## Calculated values of formation energy and band gap for a set of crystals of space group P312

This table collects 8 crystals of space group P312. Their formation energy and band gap were calculated with GPAW 26.7.0 at the r2SCAN level. No calculation was needed for the mean atomic mass, because it is set by the formula of each crystal.

```
crystal    formation energy (eV/atom)  mean atomic mass (u)  band gap (eV)
SrGeTeO6                      -2.0235                    43            4.1
PbSbAsO6                      -1.4625                    56            2.7
CdSnPbCl6                     -1.2297                    72            2.2
SrGeTeS6                      -0.4941                    53            0.4
Ti6V3WSi6                     -0.7546                    50            0.0
Al10WMo                       -0.2303                    46            0.0
Zr6CO                         -1.0378                    72            0.0
SrGeTeSe6                     -0.3752                    85            0.0
```

As a rule of thumb for this set, the larger the band gap, the lower the formation energy, with some exceptions. One exception is SrGeTeS6. Its band gap is larger than that of Zr6CO (0.4 eV against 0.0 eV), yet its formation energy is higher (-0.4941 eV/atom against -1.0378 eV/atom). The mean band gap is 2.3 eV for the 3 crystals that contain oxygen and 0.5 eV for all the others.